### Density, mean nearest-neighbour distance and formation energy of crystals of four elements

This table lists the density, mean nearest-neighbour distance and formation energy of 14 crystals of four elements, calculated with PBE+D3(BJ) in VASP. The mean atomic mass is not a calculated result. It follows directly from the chemical formula.

| crystal | structure | density (g/cm³) | mean nearest-neighbour distance (Å) | mean atomic mass (u) | formation energy (eV/atom) |
|---|---|---|---|---|---|
| Al3B4AsN8 | Pmm2 | 3.0 | 1.5882 | 19 | -0.354 |
| AlB2AsN4 | P3m1 | 3.8 | 1.7075 | 22 | -0.276 |
| MnZnAsCl | Cm | 4.1 | 2.4244 | 58 | -0.281 |
| NbMoSeS3 | Cm | 5.5 | 2.4362 | 61 | -1.008 |
| NbReSn2S8 | Pmm2 | 5.3 | 2.4613 | 64 | -0.464 |
| Na4Au2SeC | Amm2 | 6.1 | 2.4723 | 72 | -0.130 |
| TiSnSe3S | Cm | 5.3 | 2.5464 | 73 | -0.728 |
| ScNbP2I2 | P2/m | 5.2 | 2.5906 | 76 | -0.583 |
| In3SbSe4S2 | Cm | 5.6 | 2.6549 | 85 | -0.482 |
| ZrSnTe2S2 | P3m1 | 5.6 | 2.7008 | 88 | -0.750 |
| ScSb3Te5Se | Pm | 6.2 | 2.8841 | 113 | -0.432 |
| ZrHf3Te2Se6 | Pm | 7.3 | 2.6980 | 113 | -1.203 |
| InSb3Te4Se2 | Cm | 6.5 | 2.8847 | 115 | -0.191 |
| In2Sb2Te5Se | R3m | 6.6 | 2.9544 | 119 | -0.214 |

In general, a higher mean atomic mass is accompanied by a larger mean nearest-neighbour distance, with some exceptions. ZrHf3Te2Se6 and ZrSnTe2S2 run against the tendency: with a mean atomic mass of 113 u against 88 u, ZrHf3Te2Se6 has the higher mean atomic mass, whereas its mean nearest-neighbour distance, 2.6980 Å against 2.7008 Å, is smaller. The mean nearest-neighbour distance ranges from 1.5882 Å for Al3B4AsN8 to 2.9544 Å for In2Sb2Te5Se. Users should be aware that some crystals in this set exist only on paper, and that calculations of this kind do not show whether every crystal can be made.